# Results for crystals that contain rubidium: density, band gap and mean nearest-neighbour distance

This entry records the density, band gap and mean nearest-neighbour distance of 12 crystals that contain rubidium. The values came from r2SCAN calculations run in GPAW. The mean atomic mass was added from the formula and did not come from the calculations.

| crystal | density (g/cm³) | mean atomic mass (u) | band gap (eV) | mean nearest-neighbour distance (Å) |
|---|---|---|---|---|
| Rb2SnI5Cl (I4mm) | 4.2 | 107 | 0.6 | 3.039 |
| Rb2Te (antifluorite) | 3.2 | 100 | 2.3 | 3.703 |
| RbCdBr3 (P6_3/mmc) | 4.3 | 88 | 3.4 | 2.987 |
| Rb2TeBr6 (Fm-3m) | 4.0 | 86 | 2.1 | 2.962 |
| Rb3SbBr6 (Fm-3m) | 3.3 | 86 | 3.2 | 3.121 |
| Rb2TeCl6 (Fm-3m) | 3.2 | 57 | 2.8 | 2.781 |
| RbLi2Sb (Heusler) | 3.6 | 55 | 1.6 | 3.210 |
| RbO (zinc blende) | 2.7 | 51 | 0.0 | 2.726 |
| RbAgF3 (I4/mcm) | 5.0 | 50 | 0.0 | 2.324 |
| RbScS2 (R-3m) | 3.3 | 49 | 2.1 | 2.785 |
| CsRbBr2O6 (R3m) | 4.1 | 47 | 4.3 | 1.978 |
| RbCaScN2 (P-4m2) | 2.8 | 40 | 1.4 | 2.468 |

Crystals with a larger mean nearest-neighbour distance mostly had a higher mean atomic mass as well. RbLi2Sb and RbCdBr3 were one exception. Although RbLi2Sb had the larger mean nearest-neighbour distance (3.210 Å, against 2.987 Å for RbCdBr3), its mean atomic mass of 55 u was lower than the 88 u of RbCdBr3. The comparison of RbScS2 with RbO likewise gave an exception. With 2.785 Å, RbScS2 had the larger mean nearest-neighbour distance (2.726 Å for RbO), but its mean atomic mass (49 u) was lower than that of RbO (51 u). Rb2Te came out with the largest mean nearest-neighbour distance (3.703 Å), while CsRbBr2O6 had the smallest mean nearest-neighbour distance (1.978 Å).